Each row is one of 9 indium-doped crystals, with its gap between filled and empty levels and distance to the site's neighbours as calculated with PBE in VASP.

| crystal | crystal structure | defect | gap between filled and empty levels (eV) | mean distance to neighbours (Å) |
|---|---|---|---|---|
| Al2O3 | R-3c | In-doped, cell of 40 atoms | 4.964 | 2.1317 |
| MgZnAl4O8 | Cm | In-doped, cell of 28 atoms | 2.924 | 2.1952 |
| LuAl3O6 | R3 | In-doped, cell of 40 atoms | 4.221 | 2.2115 |
| Cd2SeSO8 | Pm | In-doped, cell of 24 atoms | 0.000 | 2.2880 |
| Sc2GaN3 | P-3m1 | In-doped, cell of 24 atoms | 1.144 | 2.2988 |
| BaSrAl8 | C2/m | In-doped, cell of 30 atoms | 0.000 | 2.8176 |
| AlGa5Sb6 | Cm | In-doped, cell of 24 atoms | 0.025 | 2.8187 |
| CdTe | wurtzite | In-doped, cell of 36 atoms | 0.000 | 2.9500 |
| Al2GePbI2 | – | In-doped, sheet, cell of 24 atoms | 0.000 | 3.0036 |

Broadly, crystals with a larger gap between filled and empty levels have a smaller distance to the site's neighbours, though not every pair follows this. Take In-doped AlGa5Sb6 and In-doped Cd2SeSO8, though. The gap between filled and empty levels of In-doped AlGa5Sb6 is larger, 0.025 eV to 0.000 eV, but its distance to the site's neighbours, at 2.8187 Å, is larger than the 2.2880 Å of In-doped Cd2SeSO8. Here's one grouping: 4 crystals that contain oxygen, with a mean gap between filled and empty levels of 3.027 eV, and the others, with a mean of 0.234 eV.